Here are 15 crystals of space group Pmmm, each with its Young's modulus, mean nearest-neighbour distance, bulk modulus and minimum optical phonon frequency as calculated by SevenNet-l3i5. The calculations were run in SevenNet 0.13.0.

```json
[
  {"crystal": "Hf2SiGeO8", "Young's modulus (GPa)": 299.9, "mean nearest-neighbour distance (Å)": 1.9071, "bulk modulus (GPa)": 228.53, "min. optical phonon at Γ (cm⁻¹)": 74.4},
  {"crystal": "Ir2RuWO8", "Young's modulus (GPa)": 217.6, "mean nearest-neighbour distance (Å)": 2.0019, "bulk modulus (GPa)": 236.49, "min. optical phonon at Γ (cm⁻¹)": 72.1},
  {"crystal": "HfTi2WO8", "Young's modulus (GPa)": 216.9, "mean nearest-neighbour distance (Å)": 2.0145, "bulk modulus (GPa)": 202.77, "min. optical phonon at Γ (cm⁻¹)": -236.0},
  {"crystal": "ZrTi2WO8", "Young's modulus (GPa)": 206.4, "mean nearest-neighbour distance (Å)": 2.0172, "bulk modulus (GPa)": 201.09, "min. optical phonon at Γ (cm⁻¹)": -257.2},
  {"crystal": "HfNb3O8", "Young's modulus (GPa)": 177.1, "mean nearest-neighbour distance (Å)": 2.0563, "bulk modulus (GPa)": 224.42, "min. optical phonon at Γ (cm⁻¹)": 44.0},
  {"crystal": "ZrHfTi2N4", "Young's modulus (GPa)": 346.2, "mean nearest-neighbour distance (Å)": 2.1936, "bulk modulus (GPa)": 258.01, "min. optical phonon at Γ (cm⁻¹)": 125.4},
  {"crystal": "FeCoNi2", "Young's modulus (GPa)": 219.3, "mean nearest-neighbour distance (Å)": 2.4486, "bulk modulus (GPa)": 193.82, "min. optical phonon at Γ (cm⁻¹)": 104.3},
  {"crystal": "Fe3CoNi8", "Young's modulus (GPa)": 221.0, "mean nearest-neighbour distance (Å)": 2.4800, "bulk modulus (GPa)": 196.47, "min. optical phonon at Γ (cm⁻¹)": 101.0},
  {"crystal": "CoNi2Pt", "Young's modulus (GPa)": 212.6, "mean nearest-neighbour distance (Å)": 2.5095, "bulk modulus (GPa)": 228.77, "min. optical phonon at Γ (cm⁻¹)": 106.0},
  {"crystal": "FeCoNiPd", "Young's modulus (GPa)": 177.3, "mean nearest-neighbour distance (Å)": 2.5541, "bulk modulus (GPa)": 162.62, "min. optical phonon at Γ (cm⁻¹)": -44.0},
  {"crystal": "Cu3Pd3Si2", "Young's modulus (GPa)": 83.3, "mean nearest-neighbour distance (Å)": 2.5901, "bulk modulus (GPa)": 155.74, "min. optical phonon at Γ (cm⁻¹)": -25.5},
  {"crystal": "TaCoNiIr", "Young's modulus (GPa)": 185.8, "mean nearest-neighbour distance (Å)": 2.6218, "bulk modulus (GPa)": 250.24, "min. optical phonon at Γ (cm⁻¹)": 84.6},
  {"crystal": "Zn4Cu2AuPt", "Young's modulus (GPa)": 66.6, "mean nearest-neighbour distance (Å)": 2.6551, "bulk modulus (GPa)": 134.96, "min. optical phonon at Γ (cm⁻¹)": 58.2},
  {"crystal": "InCuAgPt", "Young's modulus (GPa)": 76.0, "mean nearest-neighbour distance (Å)": 2.8058, "bulk modulus (GPa)": 126.04, "min. optical phonon at Γ (cm⁻¹)": 72.0},
  {"crystal": "TiTaAl2", "Young's modulus (GPa)": 86.2, "mean nearest-neighbour distance (Å)": 2.8164, "bulk modulus (GPa)": 135.38, "min. optical phonon at Γ (cm⁻¹)": 63.4}
]
```

The largest mean nearest-neighbour distance belongs to TiTaAl2 (2.8164 Å), while Hf2SiGeO8 has the smallest (1.9071 Å). The mean nearest-neighbour distance and the Young's modulus are broadly linked in an inverse way, in that crystals with a larger mean nearest-neighbour distance mostly show a lower Young's modulus. Compare ZrHfTi2N4 and Ir2RuWO8: the mean nearest-neighbour distance is larger for ZrHfTi2N4 (2.1936 Å, against 2.0019 Å), while the Young's modulus is higher (346.2 GPa, against 217.6 GPa). Compare TaCoNiIr and Zn4Cu2AuPt. Their mean nearest-neighbour distance hardly differs, at 2.6218 Å and 2.6551 Å, while their Young's modulus is clearly apart, at 185.8 GPa and 66.6 GPa. Phonon frequencies are normally positive. When the table shows a negative one, it stands for an imaginary frequency, a sign that the crystal is not stable as built here.